Point defects in crystals that contain chlorine: gap between filled and empty levels and maximum atomic spin moment

The table gives gap between filled and empty levels and maximum atomic spin moment of 10 point defects in crystals that contain chlorine. These are calculated values, obtained with r2SCAN in VASP. Before these calculations, the structures were relaxed with PBE.

| crystal | crystal structure | defect | gap between filled and empty levels (eV) | max. spin moment of an atom (μB) |
|---|---|---|---|---|
| YBi2ClO4 | P4/mmm | Sn-doped, cell of 32 atoms | 0.865 | 0.4 |
| BaClF | P4/nmm | Te-doped, cell of 24 atoms | 0.661 | 0.5 |
| RbVCl3 | P6_3/mmc | 8.33% S | 0.351 | 2.6 |
| Na6BrCl5 | Cmmm | Cd-doped, cell of 24 atoms | 0.338 | 0.4 |
| RbNiCl3 | P6_3/mmc | Cl vacancy, cell of 29 atoms | 0.293 | 1.6 |
| PbICl | Pnma | S-doped, cell of 24 atoms | 0.000 | 0.3 |
| Cs2AgBiCl6 | Fm-3m | Ti-doped, cell of 40 atoms | 0.000 | 0.9 |
| NaLiCl2O8 | Amm2 | Te-doped, cell of 24 atoms | 0.000 | 0.2 |
| CsClO4 | F-43m | Cs vacancy, cell of 23 atoms | 0.000 | 0.1 |
| Rb3Mn2Cl7 | I4/mmm | Mn interstitial, cell of 25 atoms | 0.000 | 4.5 |

Knowing the gap between filled and empty levels of a crystal in this table does not help predict its maximum atomic spin moment.